Consider the 6 crystals of space group P4/mmm that contain chlorine in the table below, whose static permittivity, mean nearest-neighbour distance, band gap and refractive index have been obtained from PBE calculations run in Quantum ESPRESSO.

| crystal | static relative permittivity | mean nearest-neighbour distance (Å) | band gap (eV) | long-wavelength refractive index |
|---|---|---|---|---|
| BaSrCl4 | 8.7 | 3.0974 | 5.118 | 1.70 |
| K2BrCl | 6.1 | 3.2750 | 4.619 | 1.55 |
| CsKCl2 | 10.9 | 3.3893 | 4.605 | 1.53 |
| Na2BrCl | 7.9 | 2.9406 | 4.445 | 1.63 |
| YBi2ClO4 | 29.7 | 2.4131 | 1.440 | 2.34 |
| Ag2BrCl | 19.5 | 2.8522 | 0.627 | 2.33 |

The band gap ranges from 0.627 eV for Ag2BrCl up to 5.118 eV for BaSrCl4. Broadly speaking, the crystals with a larger mean nearest-neighbour distance are also those with a larger band gap, though the link is a tendency rather than a rule. A case that runs against it is CsKCl2, whose mean nearest-neighbour distance of 3.3893 Å exceeds the 3.0974 Å of BaSrCl4, while its band gap of 4.605 eV is smaller than the value for BaSrCl4, 5.118 eV.